We calculated the distance to the site's neighbours, change in volume per atom, maximum atomic spin moment and gap between filled and empty levels of 6 point defects in crystals that contain sulfur with r2SCAN+D3(BJ) in the unnamed code, and the results are listed below.

```
crystal,crystal structure,defect,mean distance to neighbours (Å),change in volume (%),max. spin moment of an atom (μB),gap between filled and empty levels (eV)
ZnS,P6_3mc,"Ir-doped, cell of 48 atoms",2.35,0.175,1.5,0.64
SiS2,P2_1/c,"Bi-doped, cell of 36 atoms",2.59,4.060,0.2,0.50
Sc2S3,Fddd,"Sb-doped, cell of 40 atoms",2.90,1.279,0.4,0.26
WMo3Se3S5,Pm,"Fe-doped, cell of 24 atoms",2.38,-0.273,2.4,0.05
Cu2ZnSnS4,I-4,"Ru-doped, cell of 40 atoms",2.30,-0.135,1.2,0.02
ZrSnSe2S2,P3m1,"V-doped, cell of 24 atoms",2.49,-2.058,1.1,0.00
```

Of all the crystals in the table, Ir-doped ZnS has the largest gap between filled and empty levels at 0.64 eV, while V-doped ZrSnSe2S2 has the smallest gap between filled and empty levels at 0.00 eV. A larger gap between filled and empty levels mostly goes with a larger change in volume per atom here, although the trend is not strict. Not all crystals follow this pattern. The gap between filled and empty levels is larger for Ir-doped ZnS (0.64 eV) than for Bi-doped SiS2 (0.50 eV), whereas the change in volume per atom of Ir-doped ZnS (0.175 %) is smaller than that of Bi-doped SiS2 (4.060 %).